### Calculated minimum direct gap, electron affinity and ionisation energy of films that contain antimony

For 6 films that contain antimony, I computed the minimum direct gap, electron affinity and ionisation energy with VASP 6.6.1 at the RPBE level, and the results are collected in the following table. I took the structures from an earlier relaxation with PBEsol.

```
crystal	crystal structure	film	minimum direct gap (eV)	electron affinity (eV)	ionisation energy (eV)
Al3Ga2Sb5(100)	C2	19.4 Å	0.622	3.9	4.5
Ga3Sb2As(100)	Imm2	8.4 Å	0.926	3.8	4.6
Ga2SbAs(11-20)	R3m	8.3 Å	0.997	3.8	4.6
GaInSb2(11-20)	P3m1	8.9 Å	1.186	3.7	4.7
AlSb(110)	zinc blende	10.9 Å	1.195	4.2	4.8
AlBSbAs(11-20)	R3m	3.8 Å	1.350	3.9	5.2
```

The minimum direct gap is largest for AlBSbAs(11-20) and smallest for Al3Ga2Sb5(100), with values of 1.350 eV and 0.622 eV. Where one crystal has a higher ionisation energy than another, its minimum direct gap is in most cases larger too.